Fermi velocity and density of states near the Fermi level of crystals of two elements

Here we look at 12 crystals of two elements. The table shows their Fermi velocity and density of states near the Fermi level. We calculated these values with LDA, using Elk. The crystal structures were relaxed before these calculations. This was done with another method, PBEsol. The average atomic mass is given for reference. It follows from the formula of each crystal.

```
crystal     structure  mean Fermi velocity (×10⁵ m/s)  DOS within 0.2 eV of the Fermi level (states/eV per atom)  mean atomic mass (u)
AlRu3           Fm-3m                            1.80                                                       1.30                 82.55
Ba2N             R-3m                            2.78                                                       0.68                 96.22
Ta2Ni    antifluorite                            3.23                                                       1.22                140.20
Pt3Rh            Cmmm                            3.44                                                       1.81                172.04
AgRu             R-3m                            3.76                                                       1.28                104.47
CaSi2       CdI2 type                            6.41                                                       0.20                 32.08
InP         rock salt                            7.49                                                       0.54                 72.90
TaB2           P6/mmm                            8.98                                                       0.32                 67.52
TaAs2          I4/mmm                            9.04                                                       0.44                110.26
Si2Sn    antifluorite                           10.71                                                       0.60                 58.29
AlSb             R-3m                           13.33                                                       0.53                 74.37
AlAg3           Fm-3m                           13.39                                                       0.26                 87.65
```

The density of states near the Fermi level and the Fermi velocity tend to move in opposite directions. Where the density of states near the Fermi level is higher, the Fermi velocity is usually lower. A few crystals may not follow this. Here is one exception. The density of states near the Fermi level of Si2Sn is 0.60 states/eV per atom, and that of CaSi2 is 0.20 states/eV per atom. So Si2Sn has the higher density of states near the Fermi level. But the Fermi velocity of Si2Sn is higher: 10.71 ×10⁵ m/s, compared with 6.41 ×10⁵ m/s for CaSi2. Here is one more case that does not follow the tendency. It concerns Pt3Rh and Ba2N. Pt3Rh has a higher density of states near the Fermi level than Ba2N (1.81 states/eV per atom and 0.68 states/eV per atom). But Pt3Rh has a higher Fermi velocity (3.44 ×10⁵ m/s and 2.78 ×10⁵ m/s).